**Table: band gaps for crystals that contain sulfur**

This page gives calculated band gaps for 11 crystals that contain sulfur. The calculations were done in CP2K at the PBE+D3(BJ) level. These calculations start from structures that had already been relaxed with PBEsol. Unlike the other columns, the mean atomic mass needs no calculation beyond the formula.

```
crystal     structure  mean atomic mass (u)  band gap (eV)
Cs4Au6S5         P31m                 124.9            2.3
CsLuS2           R-3m                  93.0            2.1
Zn3HgS4          P3m1                  65.6            0.9
AgBi2S3Br      P2_1/m                 100.3            0.7
CuSbS2           Pnma                  62.4            0.6
Mg2Zn2Te3S         Pm                  74.3            0.6
In2S3            R-3c                  65.2            0.5
Cd2SeS           R-3m                  84.0            0.0
LiS             P-62m                  19.5            0.0
Zn2SeS           R-3m                  60.4            0.0
Na4SrCS         P-6m2                  32.0            0.0
```

There is a rough trend that the band gap is larger where the mean atomic mass is higher. Cd2SeS and CuSbS2 go the other way. Although the mean atomic mass of Cd2SeS (84.0 u) is higher than that of CuSbS2 (62.4 u), the band gap of Cd2SeS (0.0 eV) is smaller than that of CuSbS2 (0.6 eV). With PBE+D3(BJ), calculated band gaps usually come out below measured ones.